The table lists the minimum direct gaps of 7 crystals with the antifluorite structure, calculated with G0W0@PBEsol in VASP 6.6.1. A prior r2SCAN relaxation fixes the structures used here. The calculations do not produce the mean atomic mass. The formula determines it.

| crystal | mean atomic mass (u) | minimum direct gap (eV) |
|---|---|---|
| Mg2Si | 25.56 | 2.402 |
| Sr2Si | 67.78 | 0.823 |
| Ca2Pb | 95.79 | 1.255 |
| Ca2Si | 36.08 | 1.174 |
| Li2O | 9.96 | 7.947 |
| Mg2Ge | 40.41 | 1.768 |
| Be2C | 10.01 | 5.303 |

At 7.947 eV, the minimum direct gap of Li2O is the largest in the set. Sr2Si has the smallest, 0.823 eV. A larger minimum direct gap usually goes with a lower mean atomic mass in this set. The trend fails for Ca2Pb against Sr2Si: Ca2Pb leads in minimum direct gap (1.255 eV against 0.823 eV), but its mean atomic mass is higher (95.79 u against 67.78 u).